### Summary: density of states near the Fermi level, maximum shift of a host atom and outward shift of the neighbours of point defects in crystals that contain oxygen

I calculated the density of states near the Fermi level, maximum shift of a host atom and outward shift of the neighbours of 6 point defects in crystals that contain oxygen with LDA, using Quantum ESPRESSO 7.5, and the values are collected below.

| crystal | crystal structure | defect | DOS within 0.4 eV of the Fermi level (states/eV per atom) | max. shift of a host atom (Å) | mean outward shift of neighbours (Å) |
|---|---|---|---|---|---|
| RhIr3O8 | Cmmm | Rh-on-Ir antisite (site 2 of 2), cell of 24 atoms | 0.5 | 0.0 | 0.007 |
| Sr2FeCoO6 | Fm-3m | Co-on-Fe antisite, cell of 40 atoms | 0.4 | 0.0 | 0.014 |
| BaNbO3 | P6_3/mmc | Ba vacancy (site 1 of 2), cell of 29 atoms | 0.2 | 0.2 | 0.039 |
| TiIrRu2O8 | Cmm2 | Ru vacancy (site 1 of 2), cell of 23 atoms | 0.6 | 0.2 | 0.138 |
| NbWO4 | Cmmm | W vacancy, cell of 23 atoms | 0.3 | 0.3 | 0.140 |
| VO2 | P4_2/mnm | O vacancy, cell of 23 atoms | 0.6 | 0.4 | 0.321 |

The largest outward shift of the neighbours I found is that of the O vacancy in VO2 (0.321 Å). The smallest outward shift of the neighbours is that of the Rh-on-Ir antisite in RhIr3O8 (0.007 Å). In general, where the maximum shift of a host atom is larger, the outward shift of the neighbours tends to be larger too.